Crystals of space group P4/mmm: Poisson's ratio, maximum zone-centre phonon frequency without LO shift and minimum optical phonon frequency

The table covers 12 crystals of space group P4/mmm. Their Poisson's ratio, maximum zone-centre phonon frequency without LO shift and minimum optical phonon frequency were obtained from calculations with PBEsol in the unnamed plane-wave code.

<table>
<tr><th>crystal</th><th>Poisson's ratio</th><th>max. phonon at Γ, no LO shift (cm⁻¹)</th><th>min. optical phonon at Γ (cm⁻¹)</th></tr>
<tr><td>Mg2AsH</td><td>0.23</td><td>860.75</td><td>108.24</td></tr>
<tr><td>Ba2ScSbO6</td><td>0.23</td><td>703.92</td><td>92.71</td></tr>
<tr><td>TiNbCN</td><td>0.22</td><td>606.05</td><td>236.57</td></tr>
<tr><td>Zr2TiTaN4</td><td>0.26</td><td>571.79</td><td>132.78</td></tr>
<tr><td>BaYSe2F</td><td>0.27</td><td>431.06</td><td>40.92</td></tr>
<tr><td>NiRuSi4</td><td>0.37</td><td>394.44</td><td>131.64</td></tr>
<tr><td>Al2CoNi</td><td>0.32</td><td>385.15</td><td>186.58</td></tr>
<tr><td>Ti4Al5Ag</td><td>0.28</td><td>309.71</td><td>64.80</td></tr>
<tr><td>FeNi</td><td>0.28</td><td>301.75</td><td>213.47</td></tr>
<tr><td>NbAlCu2</td><td>0.33</td><td>296.02</td><td>150.27</td></tr>
<tr><td>NbCo6Mo</td><td>0.29</td><td>250.90</td><td>148.14</td></tr>
<tr><td>FePdPt2</td><td>0.33</td><td>220.67</td><td>104.69</td></tr>
</table>

A higher maximum zone-centre phonon frequency without LO shift mostly goes with a lower Poisson's ratio. Compare NiRuSi4 and NbCo6Mo: maximum zone-centre phonon frequency without LO shift 394.44 cm⁻¹ and 250.90 cm⁻¹, Poisson's ratio 0.37 and 0.29. Despite the higher maximum zone-centre phonon frequency without LO shift, NiRuSi4 has the higher Poisson's ratio.